Effective hole mass and mean nearest-neighbour distance of crystals of space group Cm

Calculated effective hole mass and mean nearest-neighbour distance for 10 crystals of space group Cm. Method LDA, program SIESTA 5.4.2.

| crystal | hole mass (mₑ) | mean nearest-neighbour distance (Å) |
|---|---|---|
| AlGa5As2P4 | 0.20 | 2.362 |
| AlGaSbAs | 0.08 | 2.499 |
| Ta3NbN4O4 | 1.02 | 1.934 |
| Sc2TaNbO8 | 6.91 | 1.921 |
| Al3InSbAs3 | 0.16 | 2.492 |
| AlGa4Sb2As2P | 0.10 | 2.444 |
| AlGaSe3 | 0.71 | 2.438 |
| AlGaO3 | 3.48 | 1.814 |
| Si2Sn2SO7 | 0.86 | 1.739 |
| AlGaS3 | 0.94 | 2.291 |

Sc2TaNbO8 has the largest effective hole mass in the table, 6.91 mₑ. AlGaSbAs has the smallest, 0.08 mₑ. Crystals with a larger effective hole mass mostly have a smaller mean nearest-neighbour distance. Exception: Ta3NbN4O4 has the larger effective hole mass (1.02 mₑ vs 0.86 mₑ for Si2Sn2SO7), but its mean nearest-neighbour distance is larger (1.934 Å vs 1.739 Å).